Results for crystals of space group Pm-3m that contain oxygen: lattice parameter a, longitudinal speed of sound, formation energy and Young's modulus

We calculate the lattice parameter a, longitudinal speed of sound, formation energy and Young's modulus of 16 crystals of space group Pm-3m that contain oxygen with PBEsol, using the unnamed plane-wave code, and collect the values in the table below.

| crystal | a (Å) | longitudinal speed of sound (km/s) | formation energy (eV/atom) | Young's modulus (GPa) |
|---|---|---|---|---|
| ZnCd3O4 | 4.6082 | 5.3 | -1.07 | 137.9 |
| Hf4O | 4.4503 | 4.4 | -1.10 | 215.5 |
| Ti4O | 4.1081 | 7.5 | -1.18 | 223.7 |
| Zn3CdO4 | 4.4016 | 5.9 | -1.19 | 160.1 |
| SrPb3O4 | 5.1643 | 4.1 | -1.45 | 114.3 |
| Y3AlO | 4.6742 | 5.7 | -1.45 | 139.8 |
| La3InO | 5.0125 | 4.2 | -1.49 | 101.0 |
| Y3GaO | 4.6424 | 5.3 | -1.51 | 135.8 |
| Y3InO | 4.7199 | 5.1 | -1.54 | 132.7 |
| Sc3GaO | 4.3015 | 6.8 | -1.62 | 184.7 |
| VBe3O4 | 3.8760 | 9.6 | -1.88 | 282.0 |
| Sr3NiO4 | 4.9470 | 5.7 | -2.00 | 138.8 |
| Sr3VO4 | 4.9364 | 6.1 | -2.30 | 164.2 |
| Ca3TaO4 | 4.6125 | 6.7 | -2.45 | 225.7 |
| Ca3NbO4 | 4.6263 | 7.6 | -2.55 | 223.9 |
| CeZr3O8 | 5.1488 | 7.5 | -3.45 | 263.2 |

The highest Young's modulus belongs to VBe3O4 (282.0 GPa), the lowest to La3InO (101.0 GPa). In general, the Young's modulus rises with the longitudinal speed of sound, although not in every case.

Counter to this tendency, the Young's modulus of Sr3NiO4 (138.8 GPa) is lower than that of Hf4O (215.5 GPa), even though the longitudinal speed of sound of Sr3NiO4 is higher (5.7 km/s vs 4.4 km/s). Averaged over the 3 crystals that contain yttrium, the Young's modulus is 136.1 GPa, compared with 187.3 GPa for the rest. In the series Y3AlO 139.8 GPa, Y3GaO 135.8 GPa, Y3InO 132.7 GPa, one element moves down its group from entry to entry, and the Young's modulus decreases every time.